Results for antimony-doped crystals: maximum gap near the Fermi level, distance to the site's neighbours and change in volume per atom

The following table holds 11 antimony-doped crystals together with their maximum gap near the Fermi level, distance to the site's neighbours and change in volume per atom, all calculated by me with PBE in VASP.

| crystal | crystal structure | defect | max. gap near the Fermi level (eV) | mean distance to neighbours (Å) | change in volume (%) |
|---|---|---|---|---|---|
| HfSn3O8 | Cmmm | Sb-doped, cell of 24 atoms | 1.058 | 2.11 | 1.286 |
| MgZnSn2O6 | R3 | Sb-doped, cell of 40 atoms | 1.594 | 2.07 | 0.989 |
| Ti5SiN8 | I-4 | Sb-doped, cell of 28 atoms | 1.146 | 2.06 | 2.377 |
| Al3Ga3As2P4 | Pmm2 | Sb-doped, cell of 24 atoms | 1.100 | 2.60 | 2.147 |
| ZrHfTi2O8 | Imm2 | Sb-doped, cell of 36 atoms | 1.813 | 2.09 | 1.740 |
| HfGeO4 | I4_1/a | Sb-doped, cell of 24 atoms | 1.982 | 2.02 | 3.904 |
| Si3GeO8 | Cmmm | Sb-doped, cell of 24 atoms | 1.728 | 2.06 | 8.899 |
| MgHg4S5 | R3m | Sb-doped, cell of 30 atoms | 0.261 | 2.65 | 0.817 |
| TiSi3C4 | P3m1 | Sb-doped, cell of 32 atoms | 1.480 | 2.09 | 2.901 |
| SiO2 | P3_221 | Sb-doped, cell of 27 atoms | 3.466 | 1.99 | 5.784 |
| SrHgPBr | Pmm2 | Sb-doped, cell of 32 atoms | 0.652 | 2.73 | 1.232 |

Crystals with a larger distance to the site's neighbours mostly have a smaller maximum gap near the Fermi level. One counterexample is Sb-doped ZrHfTi2O8 compared with Sb-doped Ti5SiN8. Its distance to the site's neighbours is larger (2.09 Å versus 2.06 Å), while its maximum gap near the Fermi level is larger (1.813 eV versus 1.146 eV).